### Crystals that contain tellurium and their volume per atom and density

Below you will find 6 crystals that contain tellurium. Their volume per atom and density were computed with PBE in VASP.

| crystal | structure | volume per atom (Å³) | density (g/cm³) |
|---|---|---|---|
| AsTe2 | P6/mmm | 26.1 | 7.0 |
| Cd3Te5 | Pm-3m | 29.8 | 6.8 |
| SbTe2O3 | R-3m | 18.0 | 6.5 |
| In4TeS | P4/mmm | 31.5 | 5.4 |
| Zn5Ag2SiTe8 | Imm2 | 30.6 | 5.4 |
| SnTe | wurtzite | 41.5 | 4.9 |

Among these crystals, AsTe2 has the highest density (7.0 g/cm³) and SnTe the lowest (4.9 g/cm³). On the whole, a larger volume per atom goes with a lower density in this table. Expect some exceptions. The tendency does not hold for AsTe2 and SbTe2O3. The volume per atom of AsTe2 is 26.1 Å³ and that of SbTe2O3 is 18.0 Å³, but the density of AsTe2 (7.0 g/cm³) is higher than that of SbTe2O3 (6.5 g/cm³). The larger volume per atom of AsTe2 would by itself make it less dense than SbTe2O3. It is denser all the same, because its atoms are heavier on average: 110 u compared with 71 u.